Using the unnamed code at the r2SCAN level, we obtained the maximum atomic spin moment, density and formation energy of 10 crystals of space group Cmmm, as listed below. Mean atomic masses were taken from the formulas and are not results of the calculations.

| crystal | max. spin moment of an atom (μB) | mean atomic mass (u) | density (g/cm³) | formation energy (eV/atom) |
|---|---|---|---|---|
| CuBiF4 | 0.1 | 58.09 | 6.32 | -1.939 |
| SrNi2O3 | 0.4 | 42.17 | 5.46 | -1.643 |
| HfTi2WO8 | 0.6 | 48.84 | 7.24 | -3.061 |
| TiNbRu2O8 | 0.9 | 39.24 | 5.98 | -2.130 |
| ZrRu2Pb3O9 | 1.1 | 70.60 | 8.99 | -1.634 |
| TiNbV2O8 | 1.1 | 30.89 | 4.87 | -2.876 |
| SrCo2O3 | 1.2 | 42.25 | 5.38 | -1.636 |
| CrIn2TeO8 | 1.8 | 44.77 | 6.34 | -1.640 |
| Mn3Cd2Re3Ge4 | 3.6 | 103.23 | 9.70 | 0.158 |
| MnCd2Re5Ge4 | 3.7 | 125.11 | 11.64 | 0.309 |

There is a clear tendency for the formation energy to be higher in crystals whose maximum atomic spin moment is larger. One departure from this trend involves TiNbV2O8 and SrNi2O3: although the maximum atomic spin moment of TiNbV2O8 is larger (1.1 μB versus 0.4 μB), its formation energy, -2.876 eV/atom, is lower than that of SrNi2O3, -1.643 eV/atom. The maximum atomic spin moment ranges from 0.1 μB for CuBiF4 to 3.7 μB for MnCd2Re5Ge4.